### Computed density of states near the Fermi level and lattice parameter a of crystals with the Heusler structure that contain indium

The table lists the density of states near the Fermi level and lattice parameter a of 6 crystals with the Heusler structure that contain indium, which we calculate with PBE in the unnamed code.

```
crystal,DOS within 0.2 eV of the Fermi level (states/eV per atom),a (Å)
NaSrIn2,0.5,7.88
ZnIn2Ag,0.4,7.06
MnInNi2,0.7,6.06
SmLuIn2,2.4,7.61
LuYIn2,0.6,7.47
TmLuIn2,2.5,7.50
```

The lattice parameter a does not follow the density of states near the Fermi level in any clear way here. The lattice parameter a reaches its maximum for NaSrIn2 (7.88 Å) and its minimum for MnInNi2 (6.06 Å).